We take 13 crystals that contain tellurium and compare their formation energy and band gap, calculated with r2SCAN using VASP. The mean atomic mass column comes from the formula alone, not from the calculations.

```json
[
  {"crystal": "AsTe (P6_3/mmc)", "formation energy (eV/atom)": 0.343, "mean atomic mass (u)": 101.26, "band gap (eV)": 0.000},
  {"crystal": "KNaAlGaTe4 (I222)", "formation energy (eV/atom)": -0.828, "mean atomic mass (u)": 83.65, "band gap (eV)": 1.272},
  {"crystal": "Mg3HgTe2S2 (P3m1)", "formation energy (eV/atom)": -1.024, "mean atomic mass (u)": 74.10, "band gap (eV)": 0.989},
  {"crystal": "TiTeH2O6 (R-3)", "formation energy (eV/atom)": -1.515, "mean atomic mass (u)": 27.35, "band gap (eV)": 2.428},
  {"crystal": "GaIn3Te4 (I422)", "formation energy (eV/atom)": -0.318, "mean atomic mass (u)": 115.57, "band gap (eV)": 0.301},
  {"crystal": "CdCuAgSiTe4 (I-4)", "formation energy (eV/atom)": -0.228, "mean atomic mass (u)": 102.79, "band gap (eV)": 0.617},
  {"crystal": "BiP3Te4Se2 (Imm2)", "formation energy (eV/atom)": 0.239, "mean atomic mass (u)": 97.02, "band gap (eV)": 0.000},
  {"crystal": "GeSnTe2 (R-3m)", "formation energy (eV/atom)": -0.128, "mean atomic mass (u)": 111.63, "band gap (eV)": 0.236},
  {"crystal": "Zn6Te5Se (C2/m)", "formation energy (eV/atom)": -0.268, "mean atomic mass (u)": 92.44, "band gap (eV)": 0.000},
  {"crystal": "GeSnBiSb3Te8 (Pm)", "formation energy (eV/atom)": -0.011, "mean atomic mass (u)": 127.60, "band gap (eV)": 0.000},
  {"crystal": "Pb4TeS3 (R-3m)", "formation energy (eV/atom)": -0.617, "mean atomic mass (u)": 131.57, "band gap (eV)": 0.798},
  {"crystal": "Cd6Te5Se (Cmmm)", "formation energy (eV/atom)": -0.422, "mean atomic mass (u)": 115.95, "band gap (eV)": 0.000},
  {"crystal": "InCuTeS (Cc)", "formation energy (eV/atom)": -0.484, "mean atomic mass (u)": 84.51, "band gap (eV)": 0.456}
]
```

Averaged over the 3 crystals that contain selenium, the band gap is 0.000 eV, against 0.710 eV for the rest. A larger band gap usually comes with a lower formation energy here, with some exceptions. The trend fails for CdCuAgSiTe4 and Cd6Te5Se. CdCuAgSiTe4 leads in band gap, 0.617 eV to 0.000 eV, and yet its formation energy of −0.228 eV/atom is higher than the −0.422 eV/atom of Cd6Te5Se.

Keep in mind that these calculations say nothing about whether each crystal can be made. Some are known only on paper.